Calculated data: formation energy and lattice parameter a of 7 crystals of the NiAs type. Method: PBE. Program: GPAW 26.7.0.

| crystal | formation energy (eV/atom) | a (Å) |
|---|---|---|
| CdSe | -0.453 | 4.06 |
| GaBi | 0.103 | 4.05 |
| MgSe | -1.235 | 3.87 |
| HfGe | -0.482 | 3.82 |
| ZrGe | -0.579 | 3.82 |
| TiGe | -0.417 | 3.59 |
| WN | -0.188 | 2.85 |

CdSe has the largest lattice parameter a in the table, 4.06 Å. WN has the smallest lattice parameter a, 2.85 Å. In this table, formation energy and lattice parameter a show no clear relation.